All entries are calculated values: the electron affinity, minimum direct gap and ionisation energy of 14 films with (010) faces, computed with r2SCAN using the unnamed plane-wave code. All values refer to crystal structures that had been relaxed with PBE in an earlier step.

<table>
<tr><th>crystal</th><th>crystal structure</th><th>film</th><th>electron affinity (eV)</th><th>minimum direct gap (eV)</th><th>ionisation energy (eV)</th></tr>
<tr><td>Mg2ZnCdO4(010)</td><td>Cm</td><td>6.7 Å</td><td>3.76</td><td>2.186</td><td>5.9</td></tr>
<tr><td>Cd2HgTe2Se(010)</td><td>Imm2</td><td>4.6 Å</td><td>3.76</td><td>1.789</td><td>5.5</td></tr>
<tr><td>Al2AsP(010)</td><td>Cm</td><td>6.0 Å</td><td>5.07</td><td>0.611</td><td>5.7</td></tr>
<tr><td>CuAsS(010)</td><td>Pnma</td><td>5.7 Å</td><td>3.98</td><td>1.109</td><td>5.1</td></tr>
<tr><td>GaIn2Sb2As(010)</td><td>Cm</td><td>6.7 Å</td><td>4.38</td><td>0.931</td><td>5.0</td></tr>
<tr><td>GaIn3N4(010)</td><td>Cm</td><td>3.5 Å</td><td>4.14</td><td>1.607</td><td>5.6</td></tr>
<tr><td>ZrO2(010)</td><td>P2_1/c</td><td>7.9 Å</td><td>1.29</td><td>2.563</td><td>3.9</td></tr>
<tr><td>ScAlGaN3(010)</td><td>C2/c</td><td>13.9 Å</td><td>2.63</td><td>2.032</td><td>4.3</td></tr>
<tr><td>Ga3InN4(010)</td><td>Cm</td><td>5.0 Å</td><td>4.53</td><td>1.093</td><td>5.6</td></tr>
<tr><td>YTaPb2O6(010)</td><td>Amm2</td><td>12.4 Å</td><td>3.07</td><td>3.283</td><td>6.0</td></tr>
<tr><td>CdHg4TeSe4(010)</td><td>Imm2</td><td>9.0 Å</td><td>4.69</td><td>0.786</td><td>5.5</td></tr>
<tr><td>BaAu2PbO4(010)</td><td>C2/m</td><td>3.8 Å</td><td>4.84</td><td>0.843</td><td>5.6</td></tr>
<tr><td>AlWMo2N4(010)</td><td>Cm</td><td>6.2 Å</td><td>3.77</td><td>0.251</td><td>4.0</td></tr>
<tr><td>AlGaInBSb4(010)</td><td>Cm</td><td>10.7 Å</td><td>4.14</td><td>0.873</td><td>4.9</td></tr>
</table>

Minimum direct gap and electron affinity are negatively correlated in this set: crystals whose minimum direct gap is larger mostly have a smaller electron affinity. The trend does not hold for Ga3InN4(010) and AlWMo2N4(010). Although the minimum direct gap of Ga3InN4(010), 1.093 eV, is larger than that of AlWMo2N4(010), 0.251 eV, the electron affinity of Ga3InN4(010) (4.53 eV) is larger than that of AlWMo2N4(010) (3.77 eV). Among the entries, 4 crystals contain oxygen. Their mean minimum direct gap is 2.219 eV, against 1.108 eV for the rest of the table.